Point defects in crystals that contain oxygen and their maximum atomic spin moment, defect formation energy, maximum shift of a host atom and maximum gap near the Fermi level

The following table gives calculated values for the maximum atomic spin moment, defect formation energy, maximum shift of a host atom and maximum gap near the Fermi level of 6 point defects in crystals that contain oxygen. All values come from rVV10 calculations performed in the unnamed plane-wave code.

```
crystal	crystal structure	defect	max. spin moment of an atom (μB)	defect formation energy (eV)	max. shift of a host atom (Å)	max. gap near the Fermi level (eV)
GeSnO4	P-3m1	Sn vacancy, cell of 23 atoms	0.545	9.4	0.469	0.41
CrO3	Ama2	O vacancy (site 3 of 3), cell of 31 atoms	0.476	2.8	1.890	1.06
MgO	rock salt	Mg vacancy, cell of 53 atoms	0.170	2.4	0.114	4.48
Cu2SO4	Fddd	S-on-Cu antisite, cell of 28 atoms	0.326	1.0	1.036	1.06
SnO	Pmn2_1	H interstitial, +2.4% biaxial strain in the (010) plane, cell of 33 atoms	0.059	1.0	1.079	0.91
Bi2SeO5	Aem2	Bi vacancy (site 2 of 3), cell of 31 atoms	0.527	6.3	0.756	1.86
```

At the upper end of the range of maximum atomic spin moments stands the Sn vacancy in GeSnO4 with 0.545 μB, and at the lower end the H interstitial in SnO with 0.059 μB. As a rule, those crystals whose defect formation energy is higher also have a maximum atomic spin moment that is larger. Not every pair follows the trend. The Mg vacancy in MgO, whose defect formation energy is higher than that of the S-on-Cu antisite in Cu2SO4 (2.4 eV versus 1.0 eV), has a maximum atomic spin moment of 0.170 μB, which is smaller than the 0.326 μB found for the S-on-Cu antisite in Cu2SO4. All defects considered are neutral, with energies given for atoms exchanged with the pure elements.